For 7 crystals with the Heusler structure that contain rhodium, the net spin moment per atom and lattice parameter a were calculated with PBE. The program used was VASP. The table below shows the results.

| crystal | net moment per atom (μB) | a (Å) |
|---|---|---|
| TiMnRh2 | 1.2 | 6.1449 |
| MnRh2Sn | 1.2 | 6.2934 |
| MnRh2Ge | 1.2 | 6.0768 |
| LuMnRh2 | 1.1 | 6.3977 |
| MnCd2Rh | 0.9 | 6.5023 |
| NiRh2Sn | 0.3 | 6.1957 |
| Zn2RhRu | 0.2 | 6.0529 |

The largest lattice parameter a in the table belongs to MnCd2Rh (6.5023 Å), and the smallest to Zn2RhRu (6.0529 Å). For these crystals, the net spin moment per atom and the lattice parameter a are not related in any obvious way.